### Computed Young's modulus, volume per atom and transverse speed of sound for crystals of three elements

The values in this table come from MACE-MPA-0 calculations in MACE and cover the Young's modulus, volume per atom and transverse speed of sound of 12 crystals of three elements.

| crystal | structure | Young's modulus (GPa) | volume per atom (Å³) | transverse speed of sound (km/s) |
|---|---|---|---|---|
| CrMoN2 | Pmm2 | 424.75 | 9.098 | 4.519 |
| TaNb3N4 | Cm | 409.07 | 10.978 | 4.008 |
| TiCrC2 | P4/mmm | 390.93 | 9.179 | 5.277 |
| TaAlC2 | P4/mmm | 300.44 | 10.747 | 3.629 |
| LiCo6B4 | P-6m2 | 260.22 | 8.826 | 3.808 |
| Co4CuRu | C2/m | 255.65 | 11.718 | 3.253 |
| VMnP2 | Pmn2_1 | 203.28 | 12.664 | 3.950 |
| MgNi3C | Pm-3m | 181.85 | 11.070 | 3.290 |
| Ta4NbMo | C2/m | 136.17 | 17.704 | 1.850 |
| Li2TiAl | Heusler | 117.83 | 14.629 | 4.551 |
| Zr2CN4 | P-3m1 | 106.59 | 12.816 | 2.908 |
| Cu3BiTe4 | I-42m | 21.66 | 29.491 | 1.095 |

Cu3BiTe4 has the largest volume per atom in the table, at 29.491 Å³, and LiCo6B4 the smallest, at 8.826 Å³. A larger volume per atom tends to go with a lower Young's modulus in this table.

Counter to this tendency, the Young's modulus of TaNb3N4 (409.07 GPa) is higher than that of LiCo6B4 (260.22 GPa), even though the volume per atom of TaNb3N4 is larger (10.978 Å³ vs 8.826 Å³). A close match in volume per atom (10.978 Å³ for TaNb3N4, 11.070 Å³ for MgNi3C) comes with a clear difference in Young's modulus (409.07 GPa for TaNb3N4, 181.85 GPa for MgNi3C).